Surface energy and work function across films with (001) faces

Calculations with PBEsol in GPAW 26.7.0 supplied the surface energy and work function for the 13 films with (001) faces listed here.

| crystal | crystal structure | film | surface energy (J/m²) | work function (eV) |
|---|---|---|---|---|
| Hf2TiN3(001) | Immm | 18.7 Å | 3.12 | 3.6 |
| OsSi(001) | P2_13 | 9.5 Å | 3.00 | 4.9 |
| Fe(001) | bcc | 4.2 Å | 2.98 | 3.9 |
| NbPt2(001) | Immm | 8.5 Å | 2.59 | 5.3 |
| ZrNi(001) | Cmcm | 10.0 Å | 2.12 | 4.0 |
| Pd3Ir2(001) | Immm | 20.3 Å | 2.11 | 5.0 |
| NiSi(001) | Pmmn | 4.7 Å | 1.93 | 4.4 |
| NbC(001) | rock salt | 17.8 Å | 1.68 | 3.8 |
| ZrGe2(001) | Cmcm | 7.5 Å | 1.41 | 4.2 |
| TiRuGe(001) | P4/nmm | 18.2 Å | 1.04 | 3.9 |
| Ga(001) | Cmce | 6.7 Å | 0.57 | 4.3 |
| AuPdSn6Bi2(001) | P2 | 17.6 Å | 0.44 | 4.1 |
| NaTl(001) | Fd-3m | 9.3 Å | 0.44 | 2.9 |

Of all the entries, NbPt2(001) shows the largest work function and NaTl(001) the smallest: 5.3 eV against 2.9 eV. No consistent connection between work function and surface energy can be read from these values.